A table of formation energy and volume per atom for crystals of space group Cmmm

The 9 crystals of space group Cmmm in the following table are characterised by their formation energy and volume per atom, each value being the result of a calculation with PBEsol in the unnamed plane-wave code.

```
crystal,formation energy (eV/atom),volume per atom (Å³)
SrY,0.250,38.14
Pb3Te2S,-0.372,31.07
NbSbSe4,-0.297,26.21
GaIn3S4,-0.459,21.09
BaMgC4,0.444,19.08
SrCu2O3,-1.373,13.01
Sr2Cu3O5,-1.540,12.94
V2O5,-2.190,11.27
ThFeB4,-0.576,10.16
```

The volume per atom broadly follows the formation energy, so that crystals whose formation energy is higher tend to have a volume per atom that is larger too. Compare BaMgC4 and Pb3Te2S. Although the formation energy of BaMgC4 is higher (0.444 eV/atom against −0.372 eV/atom), its volume per atom (19.08 Å³) is smaller than the 31.07 Å³ of Pb3Te2S. A mean formation energy of −1.701 eV/atom is found for the 3 crystals that contain oxygen, and of −0.168 eV/atom for the rest. The highest formation energy in the table belongs to BaMgC4 and the lowest to V2O5, the two values being 0.444 eV/atom and −2.190 eV/atom.